**Calculated surface energy and mean nearest-neighbour distance for films that contain nickel**

In this exercise we look at 9 films that contain nickel. Their surface energy and mean nearest-neighbour distance were calculated with MEAM, using LAMMPS 22 Jul 2025, and are listed in the table.

| crystal | crystal structure | film | surface energy (J/m²) | mean nearest-neighbour distance (Å) |
|---|---|---|---|---|
| Fe3Ni2(001) | Immm | 19.7 Å | 2.19 | 2.476 |
| NiPt(11-20) | R-3m | 8.0 Å | 2.10 | 2.533 |
| FeNi(010) | Cmmm | 16.1 Å | 2.09 | 2.485 |
| MnFeNi2(100) | I-4m2 | 3.5 Å | 1.98 | 2.424 |
| Ni2Pd(010) | Immm | 5.3 Å | 1.82 | 2.531 |
| Ni2Cu(11-20) | CdI2 type | 3.8 Å | 1.73 | 2.419 |
| Ni3Cu(111) | Cu3Au type | 8.1 Å | 1.45 | 2.473 |
| NiCu5(100) | C2/m | 11.3 Å | 1.44 | 2.488 |
| Al5Ni(100) | C2/m | 13.3 Å | 0.60 | 2.623 |

Fe3Ni2(001) has the highest surface energy in the table, 2.19 J/m², and Al5Ni(100) the lowest, 0.60 J/m². No clear connection between surface energy and mean nearest-neighbour distance appears among the crystals listed. The 3 crystals that contain iron have a mean surface energy of 2.09 J/m². For the others, the mean is 1.52 J/m².